This section treats 9 crystals of space group C2/m that contain tellurium. The table gives their density of states near the Fermi level and formation energy, each computed with rev-vdW-DF2 in Quantum ESPRESSO 7.5.

| crystal | DOS within 0.2 eV of the Fermi level (states/eV per atom) | formation energy (eV/atom) |
|---|---|---|
| TiSn2Te6 | 0.633 | -0.2879 |
| PtMoTe4 | 0.502 | -0.0915 |
| Ge3Te2Se2S2 | 0.446 | -0.1047 |
| NbTe2 | 0.422 | -0.4487 |
| Ti3Te2Se2S2 | 0.362 | -1.1087 |
| Zr2TiTe6 | 0.361 | -0.8305 |
| Hf2TiTe6 | 0.350 | -0.7814 |
| Ga4Te3Se3 | 0.328 | -0.2667 |
| Zn2TeSe | 0.281 | -0.2303 |

The density of states near the Fermi level spans a range from 0.281 states/eV per atom for Zn2TeSe to 0.633 states/eV per atom for TiSn2Te6. Across the table, the formation energy and the density of states near the Fermi level vary without a recognizable pattern. For the 4 crystals that contain selenium, the density of states near the Fermi level averages 0.354 states/eV per atom. The remaining crystals average 0.454 states/eV per atom.